### Crystals that contain tungsten: mean nearest-neighbour distance and density

For a first look at crystals that contain tungsten, the table shows the mean nearest-neighbour distance and density of 9 of them, as calculated with PET-OMat-S+D3(BJ) in UPET. One column is different from the rest: the mean atomic mass follows from the formula and is not a calculated result.

| crystal | mean nearest-neighbour distance (Å) | density (g/cm³) | mean atomic mass (u) |
|---|---|---|---|
| W2Se3O3 (Cmm2) | 2.05 | 5.1 | 82 |
| WMo2Se2S4 (Cm) | 2.43 | 6.7 | 74 |
| Sr2NiWO6 (Fm-3m) | 2.12 | 6.8 | 51 |
| W3MoSeS7 (Pm) | 2.41 | 7.3 | 79 |
| W2SeS3 (Pmm2) | 2.43 | 8.2 | 90 |
| W2TeS3 (Imm2) | 2.46 | 8.4 | 99 |
| W2Se3S (P2_1/m) | 2.47 | 9.1 | 106 |
| WTeSe (P6_3mc) | 2.61 | 9.8 | 130 |
| WSi2 (P6_222) | 2.55 | 10.1 | 80 |

The density runs from 5.1 g/cm³ for W2Se3O3 up to 10.1 g/cm³ for WSi2. There is a tendency here: a larger mean nearest-neighbour distance usually goes along with a higher density. Here is one case that does not fit: the mean nearest-neighbour distance is 2.43 Å for WMo2Se2S4 and 2.41 Å for W3MoSeS7, while the density is 6.7 g/cm³ for WMo2Se2S4 and 7.3 g/cm³ for W3MoSeS7, so WMo2Se2S4 has the lower density of the two. A word of caution: whether all of these crystals can be made is not something these calculations can show. Some of them are only on paper.